# Calculated density of states near the Fermi level and work function for a set of films that contain carbon

For each of 8 films that contain carbon, we calculated the density of states near the Fermi level and work function with PBEsol, using CP2K 2026.2. The crystal structures used here had been relaxed beforehand with r2SCAN.

| crystal | crystal structure | film | DOS within 0.2 eV of the Fermi level (states/eV per atom) | work function (eV) |
|---|---|---|---|---|
| Hf4NbC3N2(010) | Imm2 | 9.0 Å | 0.24 | 3.28 |
| ZrHf2CN(11-20) | R3m | 6.5 Å | 0.80 | 3.27 |
| NbSiC2(11-20) | R3m | 9.6 Å | 0.33 | 4.01 |
| HfTaC2(11-20) | R-3m | 8.0 Å | 0.27 | 3.81 |
| TiTaC2(110) | P4/mmm | 8.8 Å | 0.22 | 4.08 |
| Ta2MoCN2(010) | Amm2 | 18.2 Å | 0.36 | 4.55 |
| Mo6C5(110) | C2/m | 8.8 Å | 0.46 | 4.16 |
| Nb2VCN2(110) | I4/mmm | 6.5 Å | 0.65 | 3.43 |

Knowing the density of states near the Fermi level of a crystal in this set tells us little about its work function. The largest work function in the table, 4.55 eV, is found for Ta2MoCN2(010). At the other end, ZrHf2CN(11-20) has the smallest work function, 3.27 eV. The 3 crystals that contain hafnium have a mean work function of 3.45 eV, compared with 4.05 eV for the rest.